## Volume per atom and density of states near the Fermi level of crystals that contain carbon from calculation

Using SIESTA, we computed the volume per atom and density of states near the Fermi level of 15 crystals that contain carbon at the LDA level. The results are listed in the table.

```
crystal     structure  volume per atom (Å³)  DOS within 0.2 eV of the Fermi level (states/eV per atom)
Sc3IrC4          Immm                 11.15                                                       0.33
Zr3C2N         I4/mmm                 12.26                                                       0.23
Co2C             Pnnm                  8.63                                                       0.88
Si7C              R3m                 17.41                                                       0.08
In2W2PC          Amm2                 16.33                                                       0.51
Tl4GeC2           R3m                 21.80                                                       0.38
SiC3             Pmm2                 11.18                                                       0.05
Zr2CN            R-3m                 12.14                                                       0.25
TiTaC2           R-3m                 10.28                                                       0.29
Ti2Ta2NbC5        R3m                 10.40                                                       0.30
TaWCN            P3m1                 10.34                                                       0.10
Hf5CN4           I4/m                 11.32                                                       0.25
TaW2CN2          Amm2                 10.22                                                       0.32
NbC         NiAs type                 10.87                                                       0.49
ZrNb3Al2C2       P3m1                 14.71                                                       0.39
```

Values of the volume per atom span the interval between 8.63 Å³, found for Co2C, and 21.80 Å³, found for Tl4GeC2. The density of states near the Fermi level and the volume per atom vary largely independently of one another in the present data. The 4 crystals that contain tantalum have a mean volume per atom of 10.31 Å³, compared with 13.44 Å³ for the remaining crystals.